The table below lists the density of states near the Fermi level, distance to the site's neighbours and change in volume per atom of 15 point defects in crystals that contain nitrogen. I calculated all values with PBEsol in Quantum ESPRESSO.

| crystal | crystal structure | defect | DOS within 0.4 eV of the Fermi level (states/eV per atom) | mean distance to neighbours (Å) | change in volume (%) |
|---|---|---|---|---|---|
| TiNbN2 | P3m1 | 12.5% C | 0.64 | 2.0267 | 1.359 |
| Ti2N | I4_1/amd | 25% C | 0.50 | 2.0718 | 1.384 |
| Zr4Ti4N5 | P-4m2 | V-doped, cell of 26 atoms | 0.59 | 2.1439 | -0.549 |
| HfTi4N5 | I4/m | 16.7% Zr | 0.40 | 2.1829 | 0.096 |
| HfTi2N3 | P-3m1 | W-doped, cell of 24 atoms | 0.39 | 2.1956 | -1.361 |
| Hf2Ti3CN4 | I4mm | 25% Zr | 0.35 | 2.2205 | 0.378 |
| TaNbIn2N4 | P-6m2 | 6.25% C | 0.16 | 2.2375 | 0.508 |
| Zr2HfN3 | P-3m1 | 8.33% C | 0.30 | 2.2587 | 0.741 |
| Ta2NbN3 | P-6 | Bi-doped, cell of 36 atoms | 0.15 | 2.2768 | 1.780 |
| Zr2TiN3 | Immm | 16.7% O | 0.40 | 2.3147 | 0.501 |
| NbMoN2 | Pmm2 | 25% Sb | 0.40 | 2.3671 | 5.097 |
| HfTiN2 | P4/mmm | 12.5% As | 0.40 | 2.4205 | 9.772 |
| TiTaN2 | P-6 | 16.7% Bi | 0.40 | 2.4284 | 2.805 |
| Zr3CN2 | P-3m1 | Cl-doped, cell of 24 atoms | 0.29 | 2.5123 | 3.701 |
| Zr2CN | Pm | 25% Cl | 0.35 | 2.5587 | 4.942 |

The largest change in volume per atom in the table belongs to HfTiN2 with 12.5% As (9.772 %), the smallest to W-doped HfTi2N3 (-1.361 %). I see a tendency for change in volume per atom and distance to the site's neighbours to go up together, with some exceptions. Compare TiNbN2 with 12.5% C with W-doped HfTi2N3: with change in volume per atom values of 1.359 % and -1.361 %, the change in volume per atom of TiNbN2 with 12.5% C is larger. Its distance to the site's neighbours, however, is smaller, at 2.0267 Å against 2.1956 Å.